### A table of change in volume per atom, distance to the site's neighbours and density of states near the Fermi level for point defects in crystals that contain nitrogen

In this example, the unnamed code and PBEsol were used to calculate the change in volume per atom, distance to the site's neighbours and density of states near the Fermi level for 11 point defects in crystals that contain nitrogen, and the results are collected in the table below.

```
crystal,crystal structure,defect,change in volume (%),mean distance to neighbours (Å),DOS within 0.4 eV of the Fermi level (states/eV per atom)
ZrMoN2,P-6m2,8.33% W,-0.003,2.101,0.42
Zr4Ta3VC4N4,P3m1,"Mo-doped, cell of 32 atoms",-0.717,2.194,0.60
TaMoN,P4/nmm,"Nb-doped, cell of 24 atoms",0.041,2.210,0.29
Ta4NbN5,P-6m2,20% C,1.081,2.214,0.27
Ta4N5,I4/m,"O-doped, cell of 36 atoms",0.196,2.240,0.21
Sc3GeN2,P6_3/mmc,"O-doped, cell of 36 atoms",-0.338,2.243,0.23
HfMoCN,P3m1,"Ti-doped, cell of 36 atoms",-1.006,2.265,0.38
Zr3HfCN3,Pmmm,"W-doped, cell of 32 atoms",-1.025,2.268,0.28
ZrTiN2,P2/m,"O-doped, cell of 32 atoms",0.110,2.293,0.37
Zr2HfTi3N6,Cm,4.17% S,2.205,2.398,0.38
Zr2InN,P6_3/mmc,12.5% P,2.847,2.422,0.41
```

A first guess might be that density of states near the Fermi level and distance to the site's neighbours go together, but in this table they show no clear relation. Among these crystals, Mo-doped Zr4Ta3VC4N4 has the highest density of states near the Fermi level (0.60 states/eV per atom). The lowest value, 0.21 states/eV per atom, is found for O-doped Ta4N5. If we average separately, the 6 crystals that contain zirconium reach a mean density of states near the Fermi level of 0.41 states/eV per atom, and the rest reach 0.28 states/eV per atom.